The table below lists the formation energy, density and mean nearest-neighbour distance I have calculated so far for 10 crystals of space group F-43m that contain cobalt, using PBEsol in the unnamed code. Unlike the other columns, the mean atomic mass needs no calculation beyond the formula.

\begin{tabular}{lrrrr}
\hline
crystal & mean atomic mass (u) & formation energy (eV/atom) & density (g/cm³) & mean nearest-neighbour distance (Å) \\
\hline
NbMnTlCo & 102.8 & 0.29 & 11.51 & 2.68 \\
NbMnInCo & 80.4 & 0.00 & 9.49 & 2.63 \\
NbMnAlCo & 58.4 & -0.36 & 7.64 & 2.55 \\
NbMnGaCo & 69.1 & -0.27 & 9.07 & 2.54 \\
FeCoRuSi & 61.0 & -0.36 & 8.70 & 2.47 \\
TiNbCo4 & 62.8 & -0.27 & 8.70 & 2.46 \\
GaFe2Co & 60.1 & -0.17 & 8.92 & 2.44 \\
LiCoIrSi & 71.5 & -0.58 & 10.83 & 2.42 \\
LiInCo4Se8 & 70.7 & -0.44 & 6.18 & 2.39 \\
LiAlCo4Se8 & 64.4 & -0.49 & 5.88 & 2.37 \\
\hline
\end{tabular}

As far as I can see, the mean nearest-neighbour distance tends to follow the formation energy: where the formation energy is higher, the mean nearest-neighbour distance is usually larger too. The trend does not hold for GaFe2Co and NbMnAlCo. Although the formation energy of GaFe2Co is higher (−0.17 eV/atom compared with −0.36 eV/atom), its mean nearest-neighbour distance of 2.44 Å is smaller than the 2.55 Å of NbMnAlCo. NbMnTlCo comes out with the highest formation energy in the table, 0.29 eV/atom, while the lowest formation energy, −0.58 eV/atom, belongs to LiCoIrSi.